# The band gap and ionisation energy of films with (110) faces

Calculations with GPAW at the PBE0@PBE level furnish the band gap and ionisation energy of the 9 films with (110) faces collected in the following table. The calculations start from structures that had been relaxed with PBEsol.

<table>
<tr><th>crystal</th><th>crystal structure</th><th>film</th><th>band gap (eV)</th><th>ionisation energy (eV)</th></tr>
<tr><td>In2AsN(110)</td><td>–</td><td>9 Å, N at the surface</td><td>0.7</td><td>5.6</td></tr>
<tr><td>InP(110)</td><td>zinc blende</td><td>6.2 Å</td><td>1.8</td><td>5.9</td></tr>
<tr><td>CdSe(110)</td><td>zinc blende</td><td>8.6 Å</td><td>2.9</td><td>6.6</td></tr>
<tr><td>ZnTe(110)</td><td>zinc blende</td><td>13.0 Å</td><td>3.3</td><td>6.0</td></tr>
<tr><td>MgCdSe2(110)</td><td>I-42d</td><td>8.5 Å</td><td>3.6</td><td>7.0</td></tr>
<tr><td>C(110)</td><td>diamond</td><td>6.3 Å, H-capped</td><td>3.7</td><td>4.2</td></tr>
<tr><td>BN(110)</td><td>zinc blende</td><td>10.2 Å</td><td>4.7</td><td>7.9</td></tr>
<tr><td>CdF2(110)</td><td>fluorite</td><td>21.0 Å</td><td>5.8</td><td>9.4</td></tr>
<tr><td>SiGeO4(110)</td><td>C222_1</td><td>5.0 Å</td><td>7.0</td><td>10.2</td></tr>
</table>

Of the crystals in the table, SiGeO4(110) has the highest ionisation energy, at 10.2 eV, and C(110) the lowest, at 4.2 eV. Taken as a whole, the table shows the band gap increasing with the ionisation energy, albeit not in every case. Compare CdSe(110) with C(110): the ionisation energy is higher for CdSe(110) (6.6 eV, against 4.2 eV), whereas the band gap is smaller (2.9 eV, against 3.7 eV).